### Results for crystals of two elements: Debye temperature and formation energy

We computed Debye temperature and formation energy with SevenNet-l3i5 in SevenNet 0.13.0 for 11 crystals of two elements, and the table gives the results.

| crystal | elastic Debye temperature (K) | formation energy (eV/atom) |
|---|---|---|
| ZnO (rock salt) | 464.3 | -1.297 |
| RuSi (CsCl type) | 418.7 | -0.639 |
| LiPd (R-3m) | 287.8 | -0.438 |
| Al5Co (I4/mcm) | 419.8 | -0.337 |
| Fe5B2 (C2/c) | 522.0 | -0.307 |
| TiMo6 (Fmmm) | 270.7 | -0.044 |
| Fe4Ni3 (I4mm) | 438.3 | -0.031 |
| FeIr3 (Cu3Au type) | 375.6 | -0.012 |
| Ni3Pd (P6_3/mmc) | 329.9 | 0.001 |
| Si9Sn (I-4m2) | 448.9 | 0.071 |
| CoRh (Imma) | 405.4 | 0.100 |

At one end of the Debye temperature range we find Fe5B2 with 522.0 K, and at the other end TiMo6 with 270.7 K. There is no obvious pattern linking the Debye temperature to the formation energy in these results.